The table below lists the defect formation energy and maximum shift of a host atom of 16 point defects in crystals that contain germanium. I calculate all values with PBE in GPAW.

| crystal | crystal structure | defect | defect formation energy (eV) | max. shift of a host atom (Å) |
|---|---|---|---|---|
| Si7Ge | P-43m | Si vacancy (next to 4 Si), cell of 31 atoms | 3.452 | 0.45 |
| TaGe2 | P6_222 | Ge-on-Ta antisite, cell of 27 atoms | 3.426 | 0.21 |
| Si9Ge5 | Cm | Ge vacancy (site 1 of 5), cell of 27 atoms | 3.331 | 1.05 |
| Si3Ge4Sn | Amm2 | Si interstitial, cell of 33 atoms | 3.039 | 0.20 |
| Ge | R-3m | Ge vacancy, +1.6% biaxial strain in the (111) plane, cell of 31 atoms | 2.677 | 0.25 |
| SiGe2 | P3m1 | Si vacancy (site 2 of 2), cell of 23 atoms | 2.233 | 0.38 |
| SiGe5 | P6_3mc | Ge vacancy (site 5 of 5), cell of 47 atoms | 2.200 | 0.35 |
| Ge2SiN4 | R3m | N vacancy (site 3 of 4), cell of 27 atoms | 2.142 | 0.17 |
| Si3Ge2C5 | P3m1 | C vacancy (site 2 of 5), cell of 39 atoms | 1.886 | 0.04 |
| Si6Ge5C | Pmm2 | C-on-Si antisite (site 4 of 4), cell of 48 atoms | 1.879 | 0.31 |
| SiGe | I-4m2 | Cu interstitial, cell of 31 atoms | 1.576 | 0.08 |
| Ge3Sn | P3m1 | H interstitial, cell of 33 atoms | 1.019 | 0.47 |
| Ge3As4 | P-43m | Ge-on-As antisite, cell of 28 atoms | 0.685 | 0.05 |
| Si2GeSn | Cm | Si-on-Sn antisite (site 2 of 3), cell of 36 atoms | −0.115 | 0.18 |
| Si2Ge3Sn | P3m1 | Si-on-Sn antisite (site 1 of 2), cell of 36 atoms | −0.287 | 0.20 |
| Si2GeC | R3m | C-on-Ge antisite (site 1 of 2), cell of 32 atoms | −1.382 | 0.95 |

Between the defect formation energy and the maximum shift of a host atom, this table shows no clear relation. The defect formation energy ranges from −1.382 eV for the C-on-Ge antisite in Si2GeC up to 3.452 eV for the Si vacancy in Si7Ge.

I treat the defects as neutral and take their energies for atoms exchanged with the pure elements.